# Change in volume per atom and gap between filled and empty levels in point defects in crystals that contain oxygen

For 12 point defects in crystals that contain oxygen I give here the change in volume per atom and gap between filled and empty levels. The values come from my own calculations with HSE06, run in VASP.

| crystal | crystal structure | defect | change in volume (%) | gap between filled and empty levels (eV) |
|---|---|---|---|---|
| SiO2 | rutile | 25% H | 12.78 | 0.00 |
| ZnO | zinc blende | 25% H | 1.08 | 0.00 |
| SrCu2O2 | I4_1/amd | 12.5% Cd | 6.13 | 0.00 |
| WO3 | P4/nmm | 25% Bi | 4.07 | 0.00 |
| In2O3 | R-3c | P-doped, cell of 30 atoms | 5.14 | 0.82 |
| Bi2SeO2 | I4/mmm | 25% Ga | -0.34 | 1.47 |
| AlAgO2 | P6_3/mmc | Ga-doped, cell of 32 atoms | 1.17 | 2.82 |
| ZnSiO3 | R3m | 4.76% N | 0.25 | 2.83 |
| HfO2 | P4_2/nmc | 25% W | -2.69 | 2.93 |
| PbTiO3 | P4mm | 25% V | 0.90 | 3.30 |
| ZrO2 | P2_1/c | Pt-doped, cell of 24 atoms | -0.51 | 3.91 |
| MgO | rock salt | Be-doped, cell of 54 atoms | -0.46 | 6.41 |

Where one crystal has a larger gap between filled and empty levels than another, its change in volume per atom is usually smaller. Compare P-doped In2O3 and ZnO with 25% H. Although the gap between filled and empty levels of P-doped In2O3 (0.82 eV) is larger than that of ZnO with 25% H (0.00 eV), the change in volume per atom of P-doped In2O3 (5.14 %) is larger than that of ZnO with 25% H (1.08 %).